## Crystals of space group Cm that contain sulfur and their mean nearest-neighbour distance, density and effective hole mass

Here we have 9 crystals of space group Cm that contain sulfur, and for each of them the mean nearest-neighbour distance, density and effective hole mass as calculated with r2SCAN. The calculations were run in VASP.

```
crystal         mean nearest-neighbour distance (Å)  density (g/cm³)  hole mass (mₑ)
Ag2SbPS6                                       2.23             3.97            1.76
Al2Se2S                                        2.33             3.37            0.86
Mg2Zn2SeS3                                     2.38             3.37            0.53
BeCd5SeS5                                      2.41             4.70            0.47
MgCd5S6                                        2.50             4.32            0.42
MgCd4HgSe3S3                                   2.55             5.20            0.34
Zn3Cd5Te2Se2S4                                 2.47             5.16            0.32
Cd6TeSe4S                                      2.63             5.43            0.31
ZnCd3TeSe2S                                    2.51             5.37            0.26
```

The 6 crystals that contain cadmium have a mean density of 5.03 g/cm³, the others one of 3.57 g/cm³. The density and the effective hole mass tend to run against each other. Where the density is higher, the effective hole mass is mostly smaller. Ag2SbPS6 does not fit this tendency: its density is higher than that of Mg2Zn2SeS3 (3.97 g/cm³ against 3.37 g/cm³), yet its effective hole mass is larger (1.76 mₑ against 0.53 mₑ).